We calculated the gap between filled and empty levels, maximum shift of a host atom and outward shift of the neighbours of 9 point defects in crystals that contain tin with rVV10, using the unnamed plane-wave code. The results are collected in the table.

| crystal | crystal structure | defect | gap between filled and empty levels (eV) | max. shift of a host atom (Å) | mean outward shift of neighbours (Å) |
|---|---|---|---|---|---|
| SnPbO2 | Pmm2 | Pb vacancy (site 1 of 2), cell of 23 atoms | 0.000 | 0.3 | 0.250 |
| ZrSnS4 | P2/m | Sn-on-S antisite (next to 2 Sn and 1 Zr), cell of 24 atoms | 0.000 | 0.6 | 0.108 |
| PbSnS2 | Amm2 | Sn-on-S antisite (1-fold site), cell of 24 atoms | 0.000 | 0.2 | -0.191 |
| Ge3SnSe3S | Pm | Ge vacancy (next to 1 S and 2 Se), cell of 31 atoms | 0.000 | 0.2 | -0.032 |
| Ge3SnTeSe3 | Pm | Ge-on-Te antisite, cell of 32 atoms | 0.060 | 0.3 | -0.083 |
| SiSnS4 | P-4m2 | Si-on-S antisite (next to 2 Si), cell of 24 atoms | 0.361 | 0.1 | -0.009 |
| GeSnTeSe | Pm | Ge-on-Sn antisite (next to 2 Se and 1 Te), cell of 32 atoms | 0.564 | 0.1 | -0.090 |
| GeSnSe2 | Pmc2_1 | Ge-on-Sn antisite, cell of 32 atoms | 0.683 | 0.1 | -0.082 |
| MgGeSn2O4 | Pm | Ge-on-Sn antisite (site 2 of 2), cell of 32 atoms | 1.086 | 0.1 | -0.046 |

The gap between filled and empty levels and the maximum shift of a host atom mostly moved in opposite directions: where the gap between filled and empty levels was larger, the maximum shift of a host atom was usually smaller. The trend did not hold for the Ge-on-Te antisite in Ge3SnTeSe3 and the Sn-on-S antisite in PbSnS2: the Ge-on-Te antisite in Ge3SnTeSe3 had the larger gap between filled and empty levels (0.060 eV, against 0.000 eV for the Sn-on-S antisite in PbSnS2), but its maximum shift of a host atom, 0.3 Å, was larger than that of the Sn-on-S antisite in PbSnS2, 0.2 Å. Taking only the 4 crystals that contain sulfur gave a mean gap between filled and empty levels of 0.090 eV. The other crystals averaged 0.479 eV.